## Table: elastic constant C13, minimum optical phonon frequency and bulk modulus for crystals of space group P-3m1

The table below gives the elastic constant C13, minimum optical phonon frequency and bulk modulus of 8 crystals of space group P-3m1, all calculated with SevenNet-0 in SevenNet.

| crystal | C13 (GPa) | min. optical phonon at Γ (cm⁻¹) | bulk modulus (GPa) |
|---|---|---|---|
| Cu5Au3Sb8 | 69.9 | 17 | 82 |
| Nb2SnO6 | 88.8 | 14 | 144 |
| Zr2GeO6 | 163.3 | -167 | 203 |
| LaTiAl2O6 | 160.1 | 96 | 158 |
| NbCr2C3 | 246.9 | 70 | 306 |
| TaNbP2 | 166.9 | 53 | 167 |
| CaCu2Se2 | 43.4 | 44 | 60 |
| Ni3PtSi2 | 175.4 | 89 | 231 |

Of the crystals in the table, NbCr2C3 has the highest elastic constant C13, 246.9 GPa, and CaCu2Se2 the lowest elastic constant C13, 43.4 GPa. As a tendency, a higher elastic constant C13 goes with a higher bulk modulus. An exception is TaNbP2: its elastic constant C13 is higher than that of Zr2GeO6 (166.9 GPa against 163.3 GPa), yet its bulk modulus is lower (167 GPa against 203 GPa).

In the phonon table, negative frequencies stand for imaginary ones. Where one appears, the structure is not stable in this form.